**Computed values of work function and density of states near the Fermi level for films with (0001) faces**

The 17 films with (0001) faces in the table below are compared by their work function and density of states near the Fermi level, which were computed with SIESTA 5.4.2 at the PBE level. All calculations were done on structures that had previously been relaxed with PBEsol.

\begin{tabular}{lrrrr}
\hline
crystal & crystal structure & film & work function (eV) & DOS within 0.2 eV of the Fermi level (states/eV per atom) \\
\hline
Ti2O3(0001) & R-3c & 7.0 Å & 2.499 & 1.233 \\
Lu(0001) & hcp & 13.4 Å & 2.725 & 2.022 \\
Ti(0001) & P6/mmm & 10.3 Å & 2.928 & 1.252 \\
VAlO3(0001) & R-3 & 18.2 Å & 3.105 & 0.625 \\
Fe2O3(0001) & R-3c & 8.8 Å & 3.613 & 0.778 \\
Al(0001) & hcp & 11.7 Å & 3.897 & 0.421 \\
In3Ni2(0001) & P-3m1 & 21.1 Å & 3.978 & 0.321 \\
Mn3Sn(0001) & P6\_3/mmc & 4.2 Å & 4.207 & 1.263 \\
Mo2As2O(0001) & R-3m & 12.6 Å & 4.528 & 0.832 \\
InCu3O2(0001) & R-3m & 9.8 Å & 4.553 & 0.050 \\
Zr4HfSe10(0001) & R-3m & 15.0 Å & 4.730 & 0.259 \\
TaCo3(0001) & R-3m & 16.4 Å & 4.751 & 1.254 \\
Co3Si(0001) & P6\_3/mmc & 5.9 Å & 4.786 & 1.780 \\
FeCo2(0001) & P-3m1 & 12.1 Å & 4.846 & 1.203 \\
Co(0001) & P6\_3/mmc & 13.9 Å & 4.880 & 0.951 \\
Co2Ir(0001) & – & 12 Å, Ir at the surface & 5.097 & 0.978 \\
IrRu(0001) & P-3m1 & 8.6 Å & 5.254 & 0.913 \\
\hline
\end{tabular}

The two ends of the range of density of states near the Fermi level are Lu(0001), with the highest density of states near the Fermi level of 2.022 states/eV per atom, and InCu3O2(0001), with the lowest density of states near the Fermi level of 0.050 states/eV per atom. In this table, the density of states near the Fermi level and the work function do not seem to be related in any clear way. In terms of density of states near the Fermi level, Ti(0001) and TaCo3(0001) are almost the same (1.252 states/eV per atom against 1.254 states/eV per atom), whereas their work function is clearly different (2.928 eV against 4.751 eV).